Calculated net spin moment per atom and density of states near the Fermi level for crystals that contain strontium

This file covers 16 crystals that contain strontium. Their net spin moment per atom and density of states near the Fermi level are results of calculations with LAK in VASP 6.6.1, not measured values. Structural relaxation was carried out separately, with PBE, before the properties were computed. Unlike the other columns, the mean atomic mass is obtained from the formula alone.

<table>
<tr><th>crystal</th><th>structure</th><th>net moment per atom (μB)</th><th>mean atomic mass (u)</th><th>DOS within 0.2 eV of the Fermi level (states/eV per atom)</th></tr>
<tr><td>BaSrMgReO6</td><td>F-43m</td><td>0.10</td><td>53.1</td><td>0.36</td></tr>
<tr><td>BaSrCrBiO6</td><td>F-43m</td><td>0.11</td><td>58.2</td><td>0.64</td></tr>
<tr><td>Sr2RhO4</td><td>I4/mmm</td><td>0.15</td><td>48.9</td><td>0.33</td></tr>
<tr><td>Sr2TiMoS6</td><td>I4/m</td><td>0.20</td><td>51.1</td><td>0.26</td></tr>
<tr><td>Sr2TiRuO6</td><td>I4/m</td><td>0.20</td><td>42.0</td><td>0.23</td></tr>
<tr><td>Sr2VSbO6</td><td>P4/mmm</td><td>0.20</td><td>44.4</td><td>0.11</td></tr>
<tr><td>Sr2TaVO6</td><td>P4/mmm</td><td>0.20</td><td>50.3</td><td>0.11</td></tr>
<tr><td>Sr2NbVO6</td><td>P4/mmm</td><td>0.20</td><td>41.5</td><td>0.12</td></tr>
<tr><td>Sr2HfRuO6</td><td>C2/m</td><td>0.20</td><td>55.1</td><td>0.28</td></tr>
<tr><td>Sr2RuO4</td><td>I4/mmm</td><td>0.29</td><td>48.6</td><td>0.18</td></tr>
<tr><td>Sr2MnPtO6</td><td>P4/mmm</td><td>0.31</td><td>52.1</td><td>0.42</td></tr>
<tr><td>SrFeCO2</td><td>P4/mmm</td><td>0.37</td><td>37.5</td><td>0.18</td></tr>
<tr><td>BaSrRu2O6</td><td>Imm2</td><td>0.40</td><td>52.3</td><td>0.28</td></tr>
<tr><td>BaSrRu2O6</td><td>P4/mmm</td><td>0.42</td><td>52.3</td><td>0.25</td></tr>
<tr><td>Sr2FePtO6</td><td>P4/mmm</td><td>0.48</td><td>52.2</td><td>0.37</td></tr>
<tr><td>Sr2Co2O5</td><td>P4/mmm</td><td>0.65</td><td>41.5</td><td>0.44</td></tr>
</table>

Values of the net spin moment per atom lie between 0.10 μB, for BaSrMgReO6, and 0.65 μB, for Sr2Co2O5. Within the present data, the mean atomic mass gives little indication of the net spin moment per atom. A similar mean atomic mass does not imply a similar net spin moment per atom: Sr2TiRuO6 (42.0 u, 0.20 μB) and Sr2Co2O5 (41.5 u, 0.65 μB) are an example.

Calculations of this kind do not show whether all of these crystals can be made. Some of them exist only on paper.